Calculated lattice parameter c and density for crystals of space group R3m that contain platinum

Listed below are 6 crystals of space group R3m that contain platinum. Their lattice parameter c and density were calculated in VASP 6.6.1 with optB88-vdW. The mean atomic mass is not a calculated result. It follows from the formula.

\begin{tabular}{lrrr}
\hline
crystal & c (Å) & mean atomic mass (u) & density (g/cm³) \\
\hline
Cu2PtIr & 25.973 & 128.6 & 15.473 \\
Cu2PtRh & 25.890 & 106.3 & 12.941 \\
ZnPtAs2 & 18.775 & 102.6 & 7.526 \\
CoCu2Pt & 25.274 & 95.3 & 12.244 \\
NiCu2Pt & 25.101 & 95.2 & 12.277 \\
CoPtSeO & 20.057 & 87.2 & 10.190 \\
\hline
\end{tabular}

Of all entries, Cu2PtIr has the largest lattice parameter c and ZnPtAs2 the smallest lattice parameter c, with 25.973 Å and 18.775 Å. Where density is higher, lattice parameter c is mostly larger as well. Against the trend, NiCu2Pt has a higher density than CoCu2Pt, 12.277 g/cm³ against 12.244 g/cm³, while its lattice parameter c of 25.101 Å is smaller than the 25.274 Å of CoCu2Pt.